Density and volume per atom across a set of crystals that contain lithium

Using VASP with PBE, the density and volume per atom were calculated for 20 crystals that contain lithium, and the results are gathered in the table.

```
crystal           structure  density (g/cm³)  volume per atom (Å³)
BaLiMnF              P4/nmm             4.46                 20.32
LiTaO2                 R-3m             9.43                  9.68
Li3ZrO                P-3m1             2.41                 17.62
Li2Ge2N3             I4/mmm             4.35                 10.97
Li2Y2Sn              P6/mmm             3.31                 31.15
Li5Cl3               P6/mmm             1.28                 22.80
Li2F                 rutile             1.29                 14.11
Li3S2                  Pmna             1.32                 21.36
Li2ZrO2              P6/mmm             4.21                 10.81
LiRu                   R-3m             6.59                 13.60
LiSm                 P4/nmm             4.89                 26.68
CsLiGe2S4            P4/mmm             3.35                 25.64
LiMnCl3    cubic perovskite             2.25                 24.88
Li2AlO2               P-3m1             2.34                 10.36
LiPr3N2              P6/mmm             5.59                 22.64
LiF                  P3_121             2.13                 10.12
LiCl                   P2_1             1.62                 21.78
Li3F                  P-62m             1.09                 15.19
LiRe3                 Fm-3m            16.72                 14.04
LiPb2                 Pn-3m             7.17                 32.51
```

Of all entries, LiRe3 shows the highest density, 16.72 g/cm³, and Li3F the lowest, 1.09 g/cm³. No obvious connection between the volume per atom and the density emerges from these values. Mean atomic mass divided by volume per atom gives the density. When these are expressed in u and Å³, the conversion to g/cm³ is a multiplication by 1.6605. Although Li2F and LiRe3 are almost identical in volume per atom (14.11 Å³ versus 14.04 Å³), they differ noticeably in density (1.29 g/cm³ versus 16.72 g/cm³).